Calculated ionisation energy, minimum direct gap and electron affinity of films that contain oxygen

Below are the ionisation energy, minimum direct gap and electron affinity of 11 films that contain oxygen. All values were calculated with PW91, using VASP. The geometries come from an earlier relaxation with PBEsol.

```
crystal        crystal structure                    film  ionisation energy (eV)  minimum direct gap (eV)  electron affinity (eV)
SiO2(0001)                P3_221                   5.5 Å                     8.3                      3.6                    4.77
HfTiO4(100)                I-4m2                   3.9 Å                     7.3                      4.0                    3.57
MgZr2O5(001)                Cmcm                  10.4 Å                     5.4                      3.9                    1.65
Ta2O5(010)                  Cmmm                   6.5 Å                     5.7                      3.0                    3.69
BeO(10-10)              wurtzite                  18.7 Å                     7.1                      5.8                    1.39
SnO2(100)                 rutile                   9.5 Å                     8.1                      1.7                    6.45
Sc2O3(0001)                P-3m1                   5.5 Å                     7.1                      4.0                    3.15
SiSnSeO3(010)                  –  9 Å, Se at the surface                     5.5                      0.8                    4.79
ScAlO3(11-20)                R3c                  10.1 Å                     6.7                      3.9                    2.77
HfSiO4(110)             I4_1/amd                   4.6 Å                     7.9                      4.1                    3.85
YNbO4(001)                  P2/c                  13.1 Å                     7.2                      3.5                    3.92
```

In the table, BeO(10-10) has the largest minimum direct gap, at 5.8 eV, and SiSnSeO3(010) has the smallest minimum direct gap, at 0.8 eV. The electron affinity tends to fall as the minimum direct gap rises. HfSiO4(110) and MgZr2O5(001) run against this tendency. HfSiO4(110) has the larger minimum direct gap, 4.1 eV against 3.9 eV, but its electron affinity, 3.85 eV, is larger than the 1.65 eV of MgZr2O5(001).